## A table of densities for crystals of space group P-31m

This table summarizes densities of 7 crystals of space group P-31m, as computed at the HSE06 level with the unnamed code. The formula alone determines the mean atomic mass listed in the table.

<table>
<tr><th>crystal</th><th>density (g/cm³)</th><th>mean atomic mass (u)</th></tr>
<tr><td>Ta2N</td><td>15.8</td><td>125.3</td></tr>
<tr><td>Ni2Ir7</td><td>20.2</td><td>162.5</td></tr>
<tr><td>Ta2C</td><td>15.1</td><td>124.6</td></tr>
<tr><td>SrRu2O6</td><td>5.3</td><td>42.9</td></tr>
<tr><td>Mg5ZnTe6</td><td>5.1</td><td>79.4</td></tr>
<tr><td>CaZn5Te6</td><td>6.2</td><td>94.4</td></tr>
<tr><td>ZrGe2O6</td><td>5.9</td><td>36.9</td></tr>
</table>

- The highest density in the table belongs to Ni2Ir7 (20.2 g/cm³), the lowest to Mg5ZnTe6 (5.1 g/cm³).
- In general, mean atomic mass and density rise together in this set.
- For Mg5ZnTe6 and ZrGe2O6, the trend is reversed: 79.4 u against 36.9 u in mean atomic mass, but 5.1 g/cm³ against 5.9 g/cm³ in density, so the density of Mg5ZnTe6 is lower.
- Although its atoms are heavier, Mg5ZnTe6 is the less dense of the two. The reason is its larger volume per atom, 25.7 Å³ against 10.4 Å³ for ZrGe2O6, since density equals mean atomic mass over volume per atom.